**Computed maximum atomic spin moment, band gap and mean nearest-neighbour distance of crystals that contain chlorine**

The table lists maximum atomic spin moment, band gap and mean nearest-neighbour distance for 7 crystals that contain chlorine, all calculated with rev-vdW-DF2 in VASP.

| crystal | structure | max. spin moment of an atom (μB) | band gap (eV) | mean nearest-neighbour distance (Å) |
|---|---|---|---|---|
| MnGeCl6 | R3 | 4.369 | 0.8 | 2.3533 |
| FeCl3 | P6_3/mcm | 0.949 | 0.0 | 2.2531 |
| MnCl2 | CdI2 type | 4.435 | 1.5 | 2.5304 |
| FeCl2 | CdI2 type | 3.498 | 0.0 | 2.4491 |
| MnSnCl6 | R3 | 4.395 | 1.1 | 2.4802 |
| ReCl6 | R-3 | 0.772 | 0.0 | 2.2937 |
| MnNiI2Cl2 | Cm | 4.347 | 0.0 | 2.5605 |

Crystals with a larger maximum atomic spin moment tend to have a larger mean nearest-neighbour distance as well, though not in every case. An exception is MnSnCl6 against MnNiI2Cl2. Its maximum atomic spin moment is larger (4.395 μB against 4.347 μB), yet its mean nearest-neighbour distance is smaller (2.4802 Å against 2.5605 Å).